# Table of mean nearest-neighbour distance, density of states near the Fermi level, work function and surface energy for films that contain iridium

For 18 films that contain iridium I give here the mean nearest-neighbour distance, density of states near the Fermi level, work function and surface energy. The values come from my own calculations with PBE, run in VASP.

```
crystal          crystal structure    film  mean nearest-neighbour distance (Å)  DOS within 0.2 eV of the Fermi level (states/eV per atom)  work function (eV)  surface energy (J/m²)
IrTe2(11-20)             CdI2 type   9.8 Å                                2.604                                                       0.52               4.835                  0.801
Al2PtIr(110)                P4/mmm   6.1 Å                                2.618                                                       0.60               4.888                  1.877
NiIr2(0001)              CdI2 type  19.2 Å                                2.584                                                       1.40               5.516                  1.973
Al3NiRhIr(110)                P4mm   4.2 Å                                2.522                                                       0.59               4.844                  1.843
RhIr(110)                     Pmmm   4.4 Å                                2.645                                                       1.68               5.311                  2.166
TiIrO4(010)                   Cmmm   9.8 Å                                1.946                                                       0.53               5.856                  0.836
CoIrRu2(100)                I4/mmm   5.6 Å                                2.566                                                       1.78               4.980                  2.931
Ir2P(111)             antifluorite  12.9 Å                                2.402                                                       0.42               4.968                  1.853
IrMo(100)                     Pmma  13.4 Å                                2.655                                                       0.77               4.766                  2.474
PtIr(100)                     C2/m  13.5 Å                                2.693                                                       1.42               5.563                  1.825
LaNiIrAs2(100)              P4/nmm   6.5 Å                                2.542                                                       0.73               3.936                  1.013
Co3Ir(110)                  Cmc2_1   8.7 Å                                2.467                                                       1.27               4.796                  2.686
ZrIr3(111)              Cu3Au type   9.2 Å                                2.750                                                       1.12               4.736                  2.370
Ir2Ru(0001)              CdI2 type   6.7 Å                                2.654                                                       1.31               5.173                  2.017
PdIr(10-11)                   R-3m   4.8 Å                                2.637                                                       1.47               5.190                  1.928
Al3PtIr(11-20)                P3m1   8.4 Å                                2.506                                                       0.48               4.755                  1.517
NbIrGe(001)                   Pnma   3.7 Å                                2.571                                                       0.78               4.204                  1.912
NiPd2IrGe2(001)              P-4m2  12.9 Å                                2.499                                                       0.48               4.613                  1.151
```

The highest density of states near the Fermi level in the table belongs to CoIrRu2(100) (1.78 states/eV per atom), the lowest to Ir2P(111) (0.42 states/eV per atom). A higher surface energy mostly goes with a higher density of states near the Fermi level in this table. Compare IrMo(100) and PtIr(100). Although the surface energy of IrMo(100) (2.474 J/m²) is higher than that of PtIr(100) (1.825 J/m²), the density of states near the Fermi level of IrMo(100) (0.77 states/eV per atom) is lower than that of PtIr(100) (1.42 states/eV per atom). Another case that does not fit is Ir2P(111) compared with LaNiIrAs2(100). With 1.853 J/m² against 1.013 J/m², Ir2P(111) has the higher surface energy, and still its density of states near the Fermi level of 0.42 states/eV per atom is lower than the 0.73 states/eV per atom I obtain for LaNiIrAs2(100). The 3 crystals that contain aluminium have a mean density of states near the Fermi level of 0.56 states/eV per atom. The others average 1.05 states/eV per atom. A near match in surface energy (1.853 J/m² for Ir2P(111), 1.825 J/m² for PtIr(100)) does not bring a match in density of states near the Fermi level, which is 0.42 states/eV per atom and 1.42 states/eV per atom respectively.